**Table of minimum direct gap and effective electron mass for crystals that contain oxygen**

For 13 crystals that contain oxygen I computed the minimum direct gap and effective electron mass with LDA. The calculations were carried out in SIESTA 5.4.2, and the table summarizes the results. Before these calculations, I had relaxed all structures with PBEsol.

```
crystal        structure  minimum direct gap (eV)  electron mass (mₑ)
CrAg2O4             Cmcm                    1.072               1.372
TiSO               P2_13                    1.594               1.037
MgSc2O4              R3m                    3.205               0.807
SnSiO4                P2                    2.057               0.507
Mg2SnO3            P-3m1                    1.006               0.486
BaCaHf2O6         P4/mmm                    3.770               0.455
Ca2MgSb2H4O10        P-1                    2.762               0.454
ScInO3               R-3                    3.428               0.442
ZrSnPb2O6           P4mm                    2.540               0.407
Ba2TiSnO6           Pmm2                    2.346               0.356
Zn2SiO4            I-42d                    2.953               0.337
MgGeO3              C2/m                    2.473               0.306
GeSn3O8             Pmmm                    0.435               0.160
```

In this set, the minimum direct gap is largest for BaCaHf2O6 and smallest for GeSn3O8, at 3.770 eV and 0.435 eV respectively. The effective electron mass and the minimum direct gap show no consistent relation across these crystals. Of the crystals in the table, 5 contain tin. Their minimum direct gap averages 1.677 eV, against 2.657 eV for all others.